## Calculated Drude plasma energy and minimum optical phonon frequency of crystals of three elements

The Drude plasma energy and minimum optical phonon frequency given here for 8 crystals of three elements are calculated values, obtained with PBE in VASP.

```
crystal,structure,Drude plasma energy (eV),min. optical phonon at Γ (cm⁻¹)
NiIrW2,Pmmm,5.41,91
ZrVSi2,R-3m,3.83,203
AlCoCu,half-Heusler,4.02,199
Al2AsP,R-3m,5.42,128
Ag2AuSb,P3m1,7.89,18
MnPtSb,half-Heusler,4.66,157
TaNbMo2,P2/m,7.51,143
TaMoN,R3m,4.61,97
```

Among the crystals listed, ZrVSi2 has the highest minimum optical phonon frequency, at 203 cm⁻¹, and Ag2AuSb the lowest, at 18 cm⁻¹. In most cases, the Drude plasma energy is lower where the minimum optical phonon frequency is higher. The tendency is not followed by TaNbMo2 and NiIrW2. Although the minimum optical phonon frequency of TaNbMo2 is higher (143 cm⁻¹ against 91 cm⁻¹), its Drude plasma energy is higher than that of NiIrW2 (7.51 eV against 5.41 eV).